We calculated the lattice parameter c, formation energy and density of 6 crystals of space group I-4m2. The method was vdW-DF3-opt1, and the program was Quantum ESPRESSO. The mean atomic mass is not a calculated result. It follows directly from the chemical formula.

```
crystal,c (Å),mean atomic mass (u),formation energy (eV/atom),density (g/cm³)
GeSb2S4,10.760,63.5,-0.29,4.6
Sc2GeTe4,11.582,96.1,-0.83,5.6
GeSb2Se4,11.192,90.3,-0.16,5.8
GeSb2Te4,11.939,118.1,0.00,6.3
ScGeBiTe4,11.988,119.6,-0.41,6.4
GeBi2Te4,12.100,143.0,-0.05,7.2
```

The ranking by mean atomic mass matches the ranking by lattice parameter c without exception. The lattice parameter c of GeBi2Te4 is the largest in this set, at 12.100 Å. At the other end, GeSb2S4 has a lattice parameter c of 10.760 Å. The series GeSb2S4 10.760 Å, GeSb2Se4 11.192 Å, GeSb2Te4 11.939 Å differs only in one element, taken from successive rows of one group. Each step down the group raises the lattice parameter c.